Films with (11-20) faces: surface energy and mean nearest-neighbour distance

The surface energy and mean nearest-neighbour distance below were calculated for 11 films with (11-20) faces with EAM, using LAMMPS 22 Jul 2025.

```
crystal        crystal structure   film  surface energy (J/m²)  mean nearest-neighbour distance (Å)
FeNi(11-20)              WC type  6.2 Å                  1.829                                2.433
CoNiCu(11-20)               P3m1  3.8 Å                  2.037                                2.459
CoCu(11-20)              WC type  3.7 Å                  2.015                                2.460
FeCo(11-20)                 R-3m  8.7 Å                  2.016                                2.470
NiPd(11-20)                 R-3m  9.4 Å                  1.761                                2.557
AlCu(11-20)              WC type  5.6 Å                  1.450                                2.584
PdPt(11-20)                 R-3m  7.0 Å                  2.207                                2.639
AuPt(11-20)              WC type  8.3 Å                  1.572                                2.666
TiAl(11-20)              WC type  5.7 Å                  1.260                                2.739
Ag3Au(11-20)                R-3m  8.6 Å                  1.097                                2.782
Ag(11-20)                    hcp  4.3 Å                  1.024                                2.791
```

Crystals with a higher surface energy mostly have a smaller mean nearest-neighbour distance. Compare PdPt(11-20) and FeNi(11-20): the surface energy of PdPt(11-20) is higher (2.207 J/m² against 1.829 J/m²), but its mean nearest-neighbour distance is larger (2.639 Å against 2.433 Å). Ag(11-20) tops the table in mean nearest-neighbour distance with 2.791 Å, while FeNi(11-20) is at the bottom with 2.433 Å.